## Crystals of space group P6_3mc: elastic constant C13, shear modulus and mean nearest-neighbour distance

This entry covers 17 crystals of space group P6_3mc. Their elastic constant C13, shear modulus and mean nearest-neighbour distance come from PET-OMat-S calculations run in UPET 0.3.1.

```
crystal	C13 (GPa)	shear modulus (GPa)	mean nearest-neighbour distance (Å)
SrYMg4	20.5	17	3.243
Cs3K3ZnSe4	10.7	7	3.034
LiCdSb	7.8	14	2.893
KMgAs	3.6	13	2.893
SiPb3	32.2	5	2.797
CdPbSe2	17.1	7	2.753
LiYGe	32.1	53	2.718
CdS	36.5	18	2.570
ZnHgSe2	30.7	19	2.547
HfFe4W	106.4	67	2.507
TaNiGe	113.7	85	2.488
Ga4SbP3	24.5	41	2.428
Na6MnO4	32.9	20	2.218
VSbC2	66.9	38	2.032
Zn2CdO3	86.3	33	2.027
VGaC2	92.9	50	1.927
VAlC2	108.7	61	1.915
```

Of all the crystals listed, TaNiGe comes out with the highest shear modulus (85 GPa), while SiPb3 has the lowest (5 GPa). Crystals with a higher elastic constant C13 mostly have a higher shear modulus as well.

It does not hold for CdS and Ga4SbP3. Here the crystal with the higher elastic constant C13, CdS (36.5 GPa against 24.5 GPa), is also the one whose shear modulus is lower (18 GPa against 41 GPa). SiPb3 and SrYMg4 are a further exception. SiPb3 has the higher elastic constant C13 (32.2 GPa against 20.5 GPa), yet its shear modulus is lower (5 GPa against 17 GPa). The 3 crystals that contain selenium have a mean shear modulus of 11 GPa, the others one of 37 GPa. Take SiPb3 and LiYGe: their elastic constant C13 hardly differs (32.2 GPa versus 32.1 GPa), yet their shear modulus is 5 GPa and 53 GPa.